**Ionisation energy, minimum direct gap, mean nearest-neighbour distance and electron affinity of films with (110) faces**

Here we have 16 films with (110) faces, and for each one the table lists the ionisation energy, minimum direct gap, mean nearest-neighbour distance and electron affinity, which we calculated with PBE in CP2K.

\begin{tabular}{lrrrrrr}
\hline
crystal & crystal structure & film & ionisation energy (eV) & minimum direct gap (eV) & mean nearest-neighbour distance (Å) & electron affinity (eV) \\
\hline
Al5Ga2N7(110) & – & 11 Å, Ga at the surface & 5.955 & 2.541 & 1.8780 & 3.603 \\
NaLiCl2(110) & – & 7 Å, Na at the surface & 6.040 & 4.515 & 2.5431 & 1.525 \\
SrTe(110) & rock salt & 4.7 Å & 4.137 & 2.072 & 3.1601 & 2.065 \\
BaS(110) & rock salt & 6.7 Å & 3.294 & 1.083 & 3.1670 & 2.211 \\
CdSe(110) & zinc blende & 4.4 Å & 5.776 & 2.008 & 2.6155 & 3.767 \\
SiO2(110) & rutile & 6.0 Å & 8.246 & 3.959 & 1.7096 & 4.288 \\
AgInTe2(110) & I-42d & 6.8 Å & 5.257 & 1.280 & 2.7931 & 4.102 \\
SiGeO4(110) & I4\_1md & 4.3 Å & 8.820 & 2.845 & 1.7562 & 5.995 \\
ZnO(110) & zinc blende & 6.5 Å & 6.042 & 1.375 & 1.9306 & 4.668 \\
TiO2(110) & I4\_1/amd & 12.0 Å & 6.744 & 2.210 & 1.8794 & 4.560 \\
Y2Si2O7(110) & C2/m & 10.7 Å & 6.338 & 4.252 & 1.7487 & 2.086 \\
AlCuS2(110) & I-42d & 5.7 Å & 5.628 & 1.385 & 2.2323 & 4.457 \\
InN(110) & – & 11 Å, In at the surface & 5.280 & 0.408 & 2.1455 & 4.873 \\
AlP(110) & zinc blende & 3.9 Å & 6.108 & 2.490 & 2.2996 & 3.775 \\
Cs2PtBr6(110) & – & 8 Å, Br at the surface & 6.344 & 1.567 & 2.7918 & 4.778 \\
AlAs(110) & zinc blende & 8.1 Å & 5.420 & 1.722 & 2.4582 & 4.228 \\
\hline
\end{tabular}

The mean nearest-neighbour distance spans from 1.7096 Å for SiO2(110) up to 3.1670 Å for BaS(110). If you sort by mean nearest-neighbour distance, the ionisation energy mostly goes down, so a larger mean nearest-neighbour distance tends to come with a lower ionisation energy. If you compare Cs2PtBr6(110) with InN(110), it goes against the trend. Cs2PtBr6(110) has the larger mean nearest-neighbour distance (2.7918 Å against 2.1455 Å), and still its ionisation energy (6.344 eV) is higher than that of InN(110) (5.280 eV). Compare SiGeO4(110) and Y2Si2O7(110). Their mean nearest-neighbour distance is nearly the same, 1.7562 Å and 1.7487 Å, but their ionisation energy differs clearly, 8.820 eV against 6.338 eV.